### Crystals of four elements: calculated band gap and maximum atomic spin moment

This table holds calculated values, not measured ones: the band gap and maximum atomic spin moment of 6 crystals of four elements, obtained with B3LYP in VASP. For the structures themselves I relied on a prior relaxation with PBEsol. The mean atomic mass is given by the formula and does not depend on the calculations.

| crystal | structure | mean atomic mass (u) | band gap (eV) | max. spin moment of an atom (μB) |
|---|---|---|---|---|
| Li12Mn4SO11 | Amm2 | 18.3 | 1.5 | 3.6 |
| MgCr4CdSe8 | F-43m | 69.7 | 1.9 | 3.1 |
| Sc2FeSbO6 | Cm | 36.4 | 2.5 | 4.0 |
| Sc2FeBiO6 | Cm | 45.1 | 3.3 | 4.0 |
| Ta2MnSnO8 | C2/m | 55.3 | 3.3 | 4.5 |
| Co2WSiO7 | Cm | 40.2 | 3.7 | 2.7 |

Knowing the maximum atomic spin moment of a crystal in this table tells me little about its mean atomic mass. Of all the crystals here, Ta2MnSnO8 has the largest maximum atomic spin moment (4.5 μB), while Co2WSiO7 has the smallest (2.7 μB).

These calculations cannot tell us whether every one of these crystals can actually be made. Some are known only on paper.